### Values of estimated Vickers hardness, mean nearest-neighbour distance and Debye temperature calculated for crystals that contain aluminium

The estimated Vickers hardness, mean nearest-neighbour distance and Debye temperature reported here for 13 crystals that contain aluminium are calculated values. They were obtained with UPET 0.3.1, using PET-OMat-S.

```
crystal	structure	estimated Vickers hardness (GPa)	mean nearest-neighbour distance (Å)	elastic Debye temperature (K)
Al3Ga3AsN5	Cm	12.8	1.98	600.2
GaAlP2	P-4m2	7.3	2.38	470.0
Al5As3P2	I-4m2	6.3	2.43	430.0
AlGaIn10N12	I-42m	9.2	2.12	412.6
Al5As4P	Imm2	6.2	2.44	405.5
Al6Sb2AsP3	C2	5.5	2.46	382.4
GaAlAs2	P3m1	5.9	2.48	347.1
Al4In2As3P3	P3m1	5.2	2.47	346.6
Al3GaSbAs3	Amm2	5.3	2.51	330.9
AlIn2AsP2	P3m1	4.8	2.52	307.2
Al2GaSb2As	Pm	4.7	2.58	289.4
AlGaIn2As4	Pmm2	4.5	2.56	275.2
Al6GaSb7	I-4m2	4.3	2.70	273.9
```

The estimated Vickers hardnesses and Debye temperatures in the table are broadly correlated: crystals with a higher estimated Vickers hardness mostly show a higher Debye temperature. This trend is not followed by AlGaIn10N12 and GaAlP2. For AlGaIn10N12, the estimated Vickers hardness is 9.2 GPa and the Debye temperature is 412.6 K, while for GaAlP2 they are 7.3 GPa and 470.0 K. Thus the estimated Vickers hardness of AlGaIn10N12 is higher, but its Debye temperature is lower. The Debye temperature ranges from 273.9 K for Al6GaSb7 to 600.2 K for Al3Ga3AsN5. Averaged over the 4 crystals that contain antimony, the Debye temperature is 319.1 K. For the other crystals, the average is 399.4 K.

The calculations do not establish that each of these crystals can be made, and several are known only as hypothetical structures.